Calculated mean nearest-neighbour distance and density of crystals of space group Pmm2

In a series of GPAW calculations with PBEsol, the mean nearest-neighbour distance and density were determined for 12 crystals of space group Pmm2, and the table summarizes the outcome. The column giving the mean atomic mass is determined by the formula of each crystal rather than by the calculations.

```
crystal       mean nearest-neighbour distance (Å)  mean atomic mass (u)  density (g/cm³)
Hg8Te7Se                                    2.779                   161              7.9
Ta3Nb3Sn2                                   2.665                   132             12.1
Ga2Hg3Pt3                                   2.659                   166             15.2
BaNiTeS                                     2.613                    89              6.0
Nb2AsP                                      2.548                    73              7.4
Cu7Pd                                       2.515                    69              9.6
AlGa3As2P2                                  2.403                    56              4.3
Be3AsP                                      2.216                    27              3.2
K2TaNbO6                                    2.098                    45              5.8
Zn2Cd2GeSnO8                                1.991                    48              6.5
MgZnO2                                      1.971                    30              4.3
AlBAsN                                      1.816                    32              4.3
```

Within the table, Hg8Te7Se has the largest mean nearest-neighbour distance, at 2.779 Å, while AlBAsN has the smallest, at 1.816 Å. Crystals with a higher mean atomic mass tend to have a larger mean nearest-neighbour distance as well, although the trend is not strict. One pair that departs from this trend is Zn2Cd2GeSnO8 and Be3AsP. Although the mean atomic mass of Zn2Cd2GeSnO8 is higher (48 u compared with 27 u), its mean nearest-neighbour distance of 1.991 Å is smaller than the 2.216 Å found for Be3AsP.